# Computed mean nearest-neighbour distance and surface energy for a set of films that contain tungsten

In what follows, 8 films that contain tungsten are compared by their mean nearest-neighbour distance and surface energy, all calculated with PET-OMat-S in UPET.

| crystal | crystal structure | film | mean nearest-neighbour distance (Å) | surface energy (J/m²) |
|---|---|---|---|---|
| WSi2(100) | I4/mmm | 6.5 Å | 2.555 | 2.59 |
| TaWSi3Ge(010) | Amm2 | 9.2 Å | 2.607 | 1.82 |
| WGe(001) | P2_13 | 7.5 Å | 2.553 | 1.66 |
| WMoC(11-20) | R3m | 7.5 Å | 2.061 | 3.01 |
| WMo6(110) | C2/m | 13.0 Å | 2.643 | 2.99 |
| WN(11-20) | WC type | 8.5 Å | 2.140 | 1.73 |
| TaW2N3(11-20) | P-6m2 | 8.7 Å | 2.126 | 1.87 |
| TiW2(001) | C2/m | 9.0 Å | 2.654 | 2.64 |

Judging from this table, the mean nearest-neighbour distance says little about the surface energy. Despite almost equal mean nearest-neighbour distances, 2.555 Å for WSi2(100) and 2.553 Å for WGe(001), the two differ clearly in surface energy: 2.59 J/m² against 1.66 J/m². Of the crystals listed, TiW2(001) has the largest mean nearest-neighbour distance, 2.654 Å, and WMoC(11-20) the smallest, 2.061 Å.